The band gap and electronic permittivity of 12 crystals of space group I-4 were calculated with r2SCAN, using the unnamed plane-wave code, and are given in the table.

\begin{tabular}{lrr}
\hline
crystal & band gap (eV) & electronic relative permittivity \\
\hline
Li2BeSnS4 & 3.04 & 4.72 \\
MgZnSiGeP4 & 1.58 & 9.03 \\
LiH2N & 3.89 & 2.60 \\
Mg2SiGeP4 & 1.73 & 8.07 \\
BaCaW2S8 & 1.47 & 5.63 \\
HfGe5N8 & 1.93 & 5.67 \\
Ca2SiGeN4 & 4.31 & 4.91 \\
MgCdSi2As4 & 1.61 & 9.95 \\
YV2GaO8 & 2.26 & 5.36 \\
Cd2SiGeN4 & 1.70 & 5.68 \\
AlAgSiTe4 & 1.51 & 8.42 \\
SnSiO4 & 3.97 & 2.47 \\
\hline
\end{tabular}

Of all entries, Ca2SiGeN4 has the largest band gap, 4.31 eV, and BaCaW2S8 the smallest band gap, 1.47 eV. Crystals with a larger band gap mostly have a lower electronic permittivity, with some exceptions.

Mg2SiGeP4 and BaCaW2S8 go against this: Mg2SiGeP4 has the larger band gap (1.73 eV against 1.47 eV) but the higher electronic permittivity (8.07 against 5.63). The same holds for Ca2SiGeN4 and LiH2N, with 4.31 eV and 3.89 eV for band gap, and 4.91 and 2.60 for electronic permittivity. So Ca2SiGeN4 combines the larger band gap with the higher electronic permittivity. For the 3 crystals that contain magnesium, mean band gap is 1.64 eV. For all others it is 2.68 eV.